## Calculated Debye temperature, Young's modulus and volume per atom for crystals that contain silicon

This table lists Debye temperature, Young's modulus and volume per atom for 17 crystals that contain silicon, all calculated with SevenNet-l3i5 in SevenNet 0.13.0.

\begin{tabular}{lrrr}
\hline
crystal & elastic Debye temperature (K) & Young's modulus (GPa) & volume per atom (Å³) \\
\hline
SiC (wurtzite) & 940.55 & 309.67 & 10.5 \\
Hf2SiGeO8 (Cmmm) & 595.24 & 301.82 & 10.8 \\
Hf2SiSnO8 (Pmmn) & 551.29 & 275.02 & 11.4 \\
Hf2SiSnO8 (P-1) & 541.12 & 265.47 & 11.4 \\
MgZnSiO4 (I2\_12\_12\_1) & 508.93 & 117.50 & 11.7 \\
TiSiO4 (F-43m) & 442.47 & 67.59 & 21.0 \\
TiTaMoSi6 (P2) & 436.35 & 171.65 & 14.1 \\
NiRu3Si3Ge (Pm) & 405.33 & 177.54 & 13.7 \\
W3Si2Ge4 (Fmm2) & 388.80 & 239.71 & 14.8 \\
ZrTa3Si8 (Amm2) & 372.63 & 158.98 & 15.5 \\
PdRuSi2 (Pmc2\_1) & 371.55 & 150.16 & 14.4 \\
Fe2SiGe3 (I4mm) & 340.48 & 115.32 & 14.0 \\
V2NiPt5Si8 (Pm) & 318.47 & 142.92 & 14.4 \\
Ru4SiGe3 (R3) & 312.79 & 130.61 & 14.4 \\
Y2Si2Se7 (C2/m) & 214.21 & 42.03 & 29.2 \\
Si2Te3S (C2) & 162.38 & 24.30 & 32.8 \\
CsKSiF6 (F-43m) & 158.19 & 13.26 & 18.5 \\
\hline
\end{tabular}

There's a general trend here: the higher the Debye temperature, the higher the Young's modulus, more or less. One exception is TiSiO4 against PdRuSi2: TiSiO4 has the higher Debye temperature (442.47 K versus 371.55 K), but its Young's modulus is lower, 67.59 GPa versus 150.16 GPa. Of the crystals listed, 3 contain hafnium. Their Young's modulus averages 280.77 GPa, against 132.95 GPa for the remaining ones.